**Overview of density and mean nearest-neighbour distance in crystals of two elements**

This table lists the density and mean nearest-neighbour distance of 11 crystals of two elements, as calculated with LDA in Quantum ESPRESSO.

| crystal | density (g/cm³) | mean nearest-neighbour distance (Å) |
|---|---|---|
| Pd3Te (Fm-3m) | 11.529 | 2.75 |
| RuSi (WC type) | 8.341 | 2.44 |
| ScSb (rock salt) | 5.855 | 2.87 |
| CaMg2 (P6_3/mmc) | 1.863 | 3.18 |
| ZrBe5 (P6/mmm) | 3.803 | 2.22 |
| MnCo3 (Cu3Au type) | 9.857 | 2.40 |
| NiS (P4/nmm) | 5.031 | 2.17 |
| ZrTi (P4/mmm) | 6.140 | 2.97 |
| Li3Au (Fm-3m) | 6.390 | 2.64 |
| ZrH (P4_2/mmc) | 6.159 | 2.01 |
| RhIr (P4/mmm) | 18.083 | 2.67 |

Density ranges from 1.863 g/cm³ for CaMg2 to 18.083 g/cm³ for RhIr. Density shows no clear dependence on mean nearest-neighbour distance here. With almost equal mean nearest-neighbour distance (2.64 Å for Li3Au, 2.67 Å for RhIr), the two still differ clearly in density: 6.390 g/cm³ and 18.083 g/cm³.

Volumes from LDA are usually slightly smaller than measured ones, which makes the densities slightly too high.